For this table we took 7 crystals of space group P-3m1 and ran WC calculations in FLEUR to get their minimum direct gap and effective hole mass. The structures we used had already been relaxed with PBEsol, a different method from the one used here. The mean atomic mass in the table was not a calculated result. It followed directly from the formula.

| crystal | mean atomic mass (u) | minimum direct gap (eV) | hole mass (mₑ) |
|---|---|---|---|
| Sc2InN3 | 41.13 | 2.1 | 0.4 |
| Sc2AlN3 | 26.49 | 1.8 | 0.4 |
| Sc2GaInO6 | 37.04 | 2.1 | 0.7 |
| Mg2ZnO3 | 27.00 | 3.2 | 1.1 |
| ScGa2InO6 | 39.52 | 2.3 | 2.1 |
| Sc2GaN3 | 33.61 | 2.0 | 0.7 |
| CaMg2Bi2 | 101.33 | 0.5 | 0.1 |

The largest effective hole mass in the table belonged to ScGa2InO6 (2.1 mₑ), and the smallest effective hole mass belonged to CaMg2Bi2 (0.1 mₑ). There was a rough trend: a larger minimum direct gap tended to come with a larger effective hole mass.

Sc2InN3 and Sc2GaN3 were among the cases that broke the trend. With 2.1 eV, Sc2InN3 had a minimum direct gap that was larger than the 2.0 eV of Sc2GaN3, and still its effective hole mass of 0.4 mₑ was smaller than the 0.7 mₑ of Sc2GaN3. Along Sc2AlN3 0.4 mₑ, Sc2GaN3 0.7 mₑ, Sc2InN3 0.4 mₑ, where one element moved down a group, the effective hole mass changed direction along the way.